Volume per atom and minimum direct gap for crystals of space group F-43m

For 13 crystals of space group F-43m, SIESTA 5.4.2 calculations at the AM05 level give the volume per atom and minimum direct gap shown below.

| crystal | volume per atom (Å³) | minimum direct gap (eV) |
|---|---|---|
| RbIO4 | 25.30 | 1.980 |
| ZrSiO4 | 23.57 | 5.509 |
| HfSiO4 | 23.13 | 5.387 |
| CsLiWO4 | 21.51 | 4.765 |
| CsLiMoO4 | 21.43 | 4.546 |
| TiSiO4 | 20.71 | 4.354 |
| CsLiCrO4 | 19.20 | 3.046 |
| Al5AuS8 | 18.49 | 1.171 |
| Al5CuS8 | 17.71 | 1.501 |
| KCaZrBiO6 | 14.34 | 1.098 |
| KCaZrTaO6 | 13.24 | 2.612 |
| BaMgHfTiO6 | 12.86 | 1.628 |
| MgHfTiPbO6 | 12.62 | 1.862 |

A larger minimum direct gap tends to go with a larger volume per atom. Against this tendency, the minimum direct gap of CsLiMoO4 exceeds that of RbIO4 (4.546 eV against 1.980 eV), while its volume per atom is smaller: 21.43 Å³ against 25.30 Å³. The largest volume per atom belongs to RbIO4 (25.30 Å³), the smallest to MgHfTiPbO6 (12.62 Å³). The 3 crystals that contain silicon have a mean volume per atom of 22.47 Å³. The others average 17.67 Å³.